Point defects in crystals that contain tungsten, calculated defect formation energy, maximum shift of a host atom and outward shift of the neighbours

The 9 point defects in crystals that contain tungsten in the table come with their defect formation energy, maximum shift of a host atom and outward shift of the neighbours. These are rev-vdW-DF2 results from VASP.

| crystal | crystal structure | defect | defect formation energy (eV) | max. shift of a host atom (Å) | mean outward shift of neighbours (Å) |
|---|---|---|---|---|---|
| WMoTe3S | P3m1 | Mo-on-W antisite, cell of 24 atoms | -0.47 | 0.012 | 0.002 |
| WTeSe | P-6m2 | Te-on-Se antisite, −0.5% biaxial strain in the (0001) plane, cell of 24 atoms | 0.72 | 0.050 | 0.049 |
| W2Mo2Te5Se3 | P3m1 | Te vacancy (site 1 of 5), cell of 35 atoms | 2.62 | 0.057 | -0.016 |
| W2Se3S | P3m1 | Se vacancy (site 1 of 3), cell of 23 atoms | 3.03 | 0.080 | -0.066 |
| W3MoTe4Se4 | P3m1 | Se vacancy (site 4 of 4), cell of 35 atoms | 3.58 | 0.045 | -0.043 |
| WMoTe3Se | P3m1 | Mo-on-Te antisite (site 2 of 3), cell of 24 atoms | 3.73 | 0.300 | -0.282 |
| WMoTe2Se2 | P3m1 | Se-on-Mo antisite, cell of 24 atoms | 3.88 | 0.296 | 0.139 |
| WTe2 | P6_3/mmc | W-on-Te antisite, cell of 24 atoms | 4.63 | 0.275 | -0.266 |
| W2TeS3 | P3m1 | W vacancy (next to 6 S), cell of 23 atoms | 5.91 | 0.090 | 0.037 |

A higher defect formation energy mostly goes with a larger maximum shift of a host atom here. The W vacancy in W2TeS3 and the Mo-on-Te antisite in WMoTe3Se go against this tendency. The W vacancy in W2TeS3 has the higher defect formation energy (5.91 eV against 3.73 eV), but its maximum shift of a host atom is smaller (0.090 Å against 0.300 Å). The Mo-on-Te antisite in WMoTe3Se has the largest maximum shift of a host atom here (0.300 Å). The Mo-on-W antisite in WMoTe3S has the smallest (0.012 Å). All defects here carry no charge. The energies assume atoms are exchanged with the pure elements.